## A table of volume per atom, elastic constant C44 and bulk modulus for crystals of space group P4/mmm

The table below lists the volume per atom, elastic constant C44 and bulk modulus of 10 crystals of space group P4/mmm, all calculated with SevenNet-l3i5 in SevenNet.

<table>
<tr><th>crystal</th><th>volume per atom (Å³)</th><th>C44 (GPa)</th><th>bulk modulus (GPa)</th></tr>
<tr><td>NaTi2BiO6</td><td>11.863</td><td>68</td><td>181</td></tr>
<tr><td>BaTaNO2</td><td>14.180</td><td>110</td><td>178</td></tr>
<tr><td>YScN2</td><td>13.325</td><td>121</td><td>176</td></tr>
<tr><td>Al4Co15</td><td>11.649</td><td>96</td><td>158</td></tr>
<tr><td>CrAl5CuW</td><td>14.282</td><td>58</td><td>156</td></tr>
<tr><td>Zr2SnPbO6</td><td>14.849</td><td>49</td><td>153</td></tr>
<tr><td>ZrSnPb2O6</td><td>14.457</td><td>65</td><td>150</td></tr>
<tr><td>Sr2RuPbO6</td><td>14.232</td><td>38</td><td>122</td></tr>
<tr><td>Al8CoNi3</td><td>15.061</td><td>27</td><td>107</td></tr>
<tr><td>YHF2</td><td>20.554</td><td>4</td><td>74</td></tr>
</table>

The bulk modulus tends to run against the volume per atom, being lower for most crystals whose volume per atom is larger. A counterexample is BaTaNO2, whose volume per atom (14.180 Å³) is larger than that of Al4Co15 (11.649 Å³) but whose bulk modulus (178 GPa) is higher than the value for Al4Co15 (158 GPa). Zr2SnPbO6 and Sr2RuPbO6 also go against the tendency: Zr2SnPbO6 has the larger volume per atom (14.849 Å³ against 14.232 Å³), yet its bulk modulus is higher than that of Sr2RuPbO6 (153 GPa against 122 GPa).